Formation energy and volume per atom of crystals that contain manganese

This table gives calculated formation energy and volume per atom for 8 crystals that contain manganese. The method is PBE+U, and the calculations were done in VASP 6.6.1.

```
crystal              formation energy (eV/atom)  volume per atom (Å³)
K2MnNiF6 (R3m)                            −2.83                 15.41
Sr2NdMn3O9 (C2/c)                         −2.66                 11.74
VMnAuF6 (P4_2nm)                          −2.48                 14.73
Ca4Mn9O17 (C2)                            −2.38                 12.36
Nb2MnCu2O8 (C2/c)                         −2.22                 12.06
Na2MnC2O6 (P2_1/c)                        −2.04                 13.04
NaMnTlO2 (P2_1/c)                         −1.42                 16.32
Na2Mn2Ag3O6 (P-31m)                       −1.32                 13.17
```

The formation energy ranges from −2.83 eV/atom for K2MnNiF6 to −1.32 eV/atom for Na2Mn2Ag3O6. The volume per atom and the formation energy show no clear relation in this table.